# Formation energy and band gap of selected crystals that contain silicon

Using VASP at the HSE06 level, the formation energy and band gap were obtained for 8 crystals that contain silicon. They are listed below. The mean atomic mass is not a calculated result. It follows from the formula.

```
crystal,structure,formation energy (eV/atom),mean atomic mass (u),band gap (eV)
Cu2HgSiTeSeS2,Cm,-0.393,78.3,1.20
ZnSiSbAs,Pc,-0.140,72.5,1.34
MgSiSb2,I-42d,-0.107,74.0,1.50
Cu4SiGeS6,P1,-0.498,45.6,1.82
Cu2SiS3,Cmc2_1,-0.571,41.9,2.52
Y3Si5N9O,Pbcm,-1.717,30.5,3.86
SnSiO4,P6_3,-2.152,35.1,5.07
SiO2,P6_3/mmc,-2.975,20.0,7.19
```

Of all the entries, MgSiSb2 has the highest formation energy, at -0.107 eV/atom. The lowest is that of SiO2, at -2.975 eV/atom. There is a general tendency for the mean atomic mass to increase with the formation energy. The tendency does not hold for ZnSiSbAs and Cu2HgSiTeSeS2. Although ZnSiSbAs has the higher formation energy of the two (-0.140 eV/atom, -0.393 eV/atom), its mean atomic mass of 72.5 u is lower than the 78.3 u of Cu2HgSiTeSeS2. The 3 crystals that contain oxygen have a mean formation energy of -2.281 eV/atom. The others average -0.342 eV/atom.

Calculations of this kind do not show whether all of these crystals can be made, and some exist only on paper.